The table lists the band gaps of 6 crystals with the zinc-blende structure, calculated with PBEsol+D3 in SIESTA. Before these calculations, the structures were relaxed with PBE. The column of mean atomic mass is derived from the formula rather than calculated.

\begin{tabular}{lrr}
\hline
crystal & mean atomic mass (u) & band gap (eV) \\
\hline
GaSb & 95.74 & 0.000 \\
InP & 72.90 & 0.460 \\
AlSb & 74.37 & 1.233 \\
SiC & 20.05 & 1.244 \\
AlAs & 50.95 & 1.458 \\
AlN & 20.49 & 3.170 \\
\hline
\end{tabular}

Crystals with a larger band gap tend to have a lower mean atomic mass. A counterexample is AlSb, whose band gap of 1.233 eV is larger than the 0.460 eV of InP, while its mean atomic mass, 74.37 u, is higher than the 72.90 u found for InP.